Calculations with MEAM in LAMMPS gave the surface energy and mean nearest-neighbour distance listed here. The table holds 9 films that contain aluminium.

\begin{tabular}{lrrrr}
\hline
crystal & crystal structure & film & surface energy (J/m²) & mean nearest-neighbour distance (Å) \\
\hline
AlCoNi(110) & half-Heusler & 9.7 Å & 1.11 & 2.358 \\
Al5CoNi4(110) & P4/mmm & 6.0 Å & 1.52 & 2.454 \\
AlN(110) & zinc blende & 9.2 Å & 1.80 & 1.875 \\
TiAl(11-20) & WC type & 10.0 Å & 1.79 & 2.766 \\
TiAl2N3(010) & Pmmn & 8.2 Å & 1.68 & 2.070 \\
AlCo(110) & CsCl type & 12.0 Å & 1.77 & 2.423 \\
Al3CoNi2(110) & P4/mmm & 8.0 Å & 1.50 & 2.436 \\
MgAl5(010) & C2/m & 4.4 Å & 0.75 & 2.757 \\
Al4Ni3(001) & C2/m & 9.1 Å & 1.25 & 2.370 \\
\hline
\end{tabular}

The largest mean nearest-neighbour distance in the table belongs to TiAl(11-20). The smallest belongs to AlN(110). Knowing the mean nearest-neighbour distance of a crystal here does not help to guess its surface energy. The mean nearest-neighbour distance of TiAl(11-20) is 2.766 Å. For MgAl5(010), it is 2.757 Å, nearly the same. But the surface energy values are 1.79 J/m² and 0.75 J/m².